**Crystals that contain oxygen: band gaps**

The band gaps given here for 9 crystals that contain oxygen were calculated, with G0W0@PBE as the method and VASP as the code. Before these calculations, the structures had been relaxed with PBEsol. Unlike the other columns, the mean atomic mass is simply worked out from the formula.

```
crystal           mean atomic mass (u)  band gap (eV)
NaTlO (P6_3mc)                    81.1            1.6
MgPbO3 (R3c)                      55.9            1.8
RbTlO2 (R-3m)                     80.5            1.8
LaCuSeO (P4/nmm)                  74.4            2.5
Hf2TiO6 (I4/mmm)                  55.6            3.0
Al3InO6 (R3)                      29.2            5.8
AlGaO3 (R32)                      28.9            6.3
SiO2 (Fd-3m)                      20.0            8.5
LiBe2BO3F2 (R32)                  13.5            9.3
```

The largest band gap belongs to LiBe2BO3F2, at 9.3 eV. The smallest belongs to NaTlO, at 1.6 eV. In most cases, the crystal with the larger band gap has the lower mean atomic mass. Against the tendency, the mean atomic mass of LaCuSeO is higher than that of MgPbO3 (74.4 u against 55.9 u), even though LaCuSeO has the larger band gap (2.5 eV against 1.8 eV).